Crystals of three elements: net spin moments per atom

We compute the net spin moments per atom of 10 crystals of three elements with r2SCAN, using the unnamed code, and collect the results in the table. We take the crystal structures as relaxed with rVV10 and do not relax them again. We derive the mean atomic mass from the formula, not from the calculations.

| crystal | structure | net moment per atom (μB) | mean atomic mass (u) |
|---|---|---|---|
| V3Se2S4 | P-3m1 | 0.34 | 49 |
| VBN2 | P-6m2 | 0.47 | 22 |
| MnPS3 | C2/m | 1.00 | 36 |
| CoPd5I2 | I4/mmm | 0.53 | 106 |
| VMoCl6 | P-31m | 0.62 | 45 |
| CoSBr | Pmmn | 0.00 | 57 |
| CrSBr | Pmmn | 1.00 | 55 |
| TiGaCl6 | R3 | 0.12 | 41 |
| FeClO | Pmmn | 1.67 | 36 |
| MnPbCl6 | Pmma | 0.49 | 59 |

Sorting by the mean atomic mass leaves the net spin moment per atom without any clear pattern. The net spin moment per atom reaches its maximum for FeClO (1.67 μB) and its minimum for CoSBr (0.00 μB).